The table lists 14 crystals that contain nitrogen together with their minimum direct gaps, as calculated with PBE0@PBE in GPAW 26.7.0. For the geometry, we relied on structures relaxed earlier with PBE. The mean atomic mass in the table follows from the formula alone, so no calculation was needed for it.

```json
[
  {"crystal": "Si3N4 (P6_3/m)", "minimum direct gap (eV)": 6.674, "mean atomic mass (u)": 20.0},
  {"crystal": "Si2CN4 (Aea2)", "minimum direct gap (eV)": 6.546, "mean atomic mass (u)": 17.7},
  {"crystal": "Si2GeN4 (P2_1/m)", "minimum direct gap (eV)": 5.898, "mean atomic mass (u)": 26.4},
  {"crystal": "AlGaB2N4 (P3m1)", "minimum direct gap (eV)": 5.785, "mean atomic mass (u)": 21.8},
  {"crystal": "Li2CN2 (I4/mmm)", "minimum direct gap (eV)": 5.572, "mean atomic mass (u)": 10.8},
  {"crystal": "CsAuC2N2 (R-3)", "minimum direct gap (eV)": 5.505, "mean atomic mass (u)": 63.7},
  {"crystal": "Al3PN2 (Cmc2_1)", "minimum direct gap (eV)": 4.219, "mean atomic mass (u)": 23.3},
  {"crystal": "AlGa2N3 (P3m1)", "minimum direct gap (eV)": 4.073, "mean atomic mass (u)": 34.7},
  {"crystal": "Y4N3F3 (P2/m)", "minimum direct gap (eV)": 3.052, "mean atomic mass (u)": 45.5},
  {"crystal": "InAlN2 (Pmc2_1)", "minimum direct gap (eV)": 2.992, "mean atomic mass (u)": 42.5},
  {"crystal": "Si5PbN8 (R-3m)", "minimum direct gap (eV)": 2.841, "mean atomic mass (u)": 32.8},
  {"crystal": "GeSnN2 (Ima2)", "minimum direct gap (eV)": 2.833, "mean atomic mass (u)": 54.8},
  {"crystal": "InBN2 (R3m)", "minimum direct gap (eV)": 2.450, "mean atomic mass (u)": 38.4},
  {"crystal": "Y2GaInN4 (P-42m)", "minimum direct gap (eV)": 2.219, "mean atomic mass (u)": 52.3}
]
```

At the top end of the minimum direct gap column is Si3N4 (6.674 eV), and at the bottom end is Y2GaInN4 (2.219 eV). On the whole, the mean atomic mass goes down as the minimum direct gap goes up, although some crystals may not fit the trend. CsAuC2N2 and Si5PbN8 go against this. The minimum direct gap of CsAuC2N2 is larger (5.505 eV versus 2.841 eV), but its mean atomic mass, 63.7 u, is higher than the 32.8 u of Si5PbN8.

As a caveat, this kind of calculation does not show which of these crystals can be made, and some exist only on paper.